## Point defects in crystals that contain zirconium and their calculated defect formation energy and outward shift of the neighbours

For 7 point defects in crystals that contain zirconium, the table reports defect formation energy and outward shift of the neighbours as obtained from calculations with PET-OMat-S. These calculations were carried out in UPET 0.3.1.

| crystal | crystal structure | defect | defect formation energy (eV) | mean outward shift of neighbours (Å) |
|---|---|---|---|---|
| Zr3NbC4 | R-3m | C vacancy (next to 3 Nb and 3 Zr), cell of 31 atoms | 0.933 | 0.073 |
| Zr2HfS6 | P-3m1 | Zr-on-Hf antisite, cell of 36 atoms | −0.141 | 0.014 |
| ZrHfTi2N4 | Pmmm | Hf vacancy, cell of 31 atoms | 3.596 | 0.032 |
| Zr3TiN2 | Amm2 | N vacancy (next to 2 Ti and 4 Zr), cell of 23 atoms | 4.123 | 0.065 |
| ZrHfAl4C5 | R3m | Hf-on-Al antisite (site 1 of 4), cell of 33 atoms | −0.614 | 0.071 |
| Zr3Si3N8 | R3 | N vacancy (next to 3 Si), cell of 27 atoms | 4.003 | 0.048 |
| Ca3Zr3Sn2C2 | P-4m2 | Zr vacancy (site 1 of 2), cell of 29 atoms | 1.524 | 0.307 |

The defect formation energy ranges from −0.614 eV for the Hf-on-Al antisite in ZrHfAl4C5 to 4.123 eV for the N vacancy in Zr3TiN2. The table shows no clear relation between the outward shift of the neighbours and the defect formation energy. The 3 crystals that contain nitrogen have a mean defect formation energy of 3.907 eV. The remaining crystals average 0.426 eV.

Defects here are uncharged. The pure elements serve as the reservoir for atoms added or removed.